### Table of lattice parameter a and Poisson's ratio for crystals of space group Pmm2 that contain selenium

Calculated lattice parameter a and Poisson's ratio of 7 crystals of space group Pmm2 that contain selenium. Method SevenNet-l3i5, program SevenNet.

\begin{tabular}{lrr}
\hline
crystal & a (Å) & Poisson's ratio \\
\hline
Zn2Be2TeSe3 & 3.90 & 0.293 \\
ZnBe2CdTeSe3 & 3.91 & 0.311 \\
MgZnTeSe & 4.29 & 0.323 \\
ZnCdTeSe & 4.32 & 0.334 \\
Mg2Cd2TeSe3 & 4.40 & 0.338 \\
ZnHgTeSe & 4.35 & 0.340 \\
Zn2Cd2TeSe3 & 4.26 & 0.340 \\
\hline
\end{tabular}

Lattice parameter a is largest for Mg2Cd2TeSe3 (4.40 Å) and smallest for Zn2Be2TeSe3 (3.90 Å). Poisson's ratio and lattice parameter a tend to rise together in this table. For Zn2Cd2TeSe3 the Poisson's ratio is higher than for ZnCdTeSe (0.340, 0.334), but the lattice parameter a is smaller (4.26 Å, 4.32 Å).